Calculations with PET-OMat-S in UPET 0.3.1 gave the density and volume per atom for 11 crystals that contain copper, which are tabulated below.

| crystal | density (g/cm³) | volume per atom (Å³) |
|---|---|---|
| MnCu2SnS4 (I-42m) | 4.33 | 20.6 |
| LiCu2P2 (I4/mmm) | 4.53 | 14.4 |
| LiCuHgI4 (P222) | 5.08 | 36.4 |
| CaCu2Sb2 (P-3m1) | 5.86 | 23.3 |
| Cu2AuI3 (P3m1) | 6.50 | 30.0 |
| BaCu2As2 (C2/m) | 6.55 | 21.0 |
| ZrCu (Cm) | 7.35 | 17.5 |
| CdCu (CsCl type) | 8.97 | 16.3 |
| Ni4CuAgSn2 (R3m) | 9.41 | 14.2 |
| TiNiCuW (F-43m) | 10.66 | 13.8 |
| Fe3Cu4Pd3Pt2 (P2/m) | 11.47 | 13.6 |

The data showed a general tendency for the density to be lower where the volume per atom was larger. The comparison of BaCu2As2 with LiCu2P2 ran counter to this: a volume per atom of 21.0 Å³ against 14.4 Å³ came with a density of 6.55 g/cm³ against 4.53 g/cm³, so the density of BaCu2As2 was higher. Although BaCu2As2 had the larger volume per atom, it was the denser of the two, because its atoms were heavier on average (83 u against 39 u for LiCu2P2). Since density is the mean atomic mass divided by the volume per atom, this accounted for the difference. A close match in volume per atom between LiCu2P2 (14.4 Å³) and Ni4CuAgSn2 (14.2 Å³) was not reflected in the density, which was 4.53 g/cm³ and 9.41 g/cm³, respectively. Among these crystals, the volume per atom was largest for LiCuHgI4, with 36.4 Å³, and smallest for Fe3Cu4Pd3Pt2, with 13.6 Å³.